# Table of Debye temperature and mean nearest-neighbour distance for crystals that contain cadmium

The Debye temperature and mean nearest-neighbour distance listed here for 8 crystals that contain cadmium are calculated values (PET-OMAD-S, UPET).

```
crystal             elastic Debye temperature (K)  mean nearest-neighbour distance (Å)
Sc2ZnCd (Heusler)                          299.29                                2.945
CdSnTeSe (P4/mmm)                          211.46                                2.918
MgCd6Te6Se (Cm)                            160.29                                2.754
Cd10Te8SeS (Pm)                            165.26                                2.733
MgZnCd8Se10 (Pm)                           186.44                                2.587
Cd2Hg3Se2S3 (R3m)                          162.12                                2.558
Zn3CdTe2Se2 (Cmm2)                         218.23                                2.533
ZnCd3TeSe2S (Cm)                           196.65                                2.493
```

No pattern connecting mean nearest-neighbour distance and Debye temperature emerges from this table. Calculations of this kind do not show whether all of these crystals can be made. Some exist only on paper.